### Crystals that contain nitrogen: volume per atom and estimated Vickers hardness from calculations

For 8 crystals that contain nitrogen we calculated the volume per atom and estimated Vickers hardness with r2SCAN in VASP, and the table collects the results.

| crystal | structure | volume per atom (Å³) | estimated Vickers hardness (GPa) |
|---|---|---|---|
| Ga3InN4 | Cm | 12.435 | 14 |
| Al2PN | Pmc2_1 | 14.709 | 11 |
| BN | zinc blende | 5.896 | 61 |
| InN | zinc blende | 15.663 | 8 |
| Ga2PN | P-4m2 | 15.481 | 11 |
| Al2PN | P-4m2 | 14.761 | 11 |
| Al2PN | P3m1 | 14.943 | 10 |
| Ga3As2N | Cmc2_1 | 18.171 | 9 |

In general, a higher estimated Vickers hardness comes with a smaller volume per atom in this table, with some exceptions. One pair that breaks the pattern is Ga2PN and Al2PN (P3m1). The estimated Vickers hardness of Ga2PN is 11 GPa and that of Al2PN (P3m1) is 10 GPa, yet the volume per atom of Ga2PN, 15.481 Å³, is larger than the 14.943 Å³ of Al2PN (P3m1). If you scan the estimated Vickers hardness column, the top value belongs to BN with 61 GPa and the bottom value to InN with 8 GPa.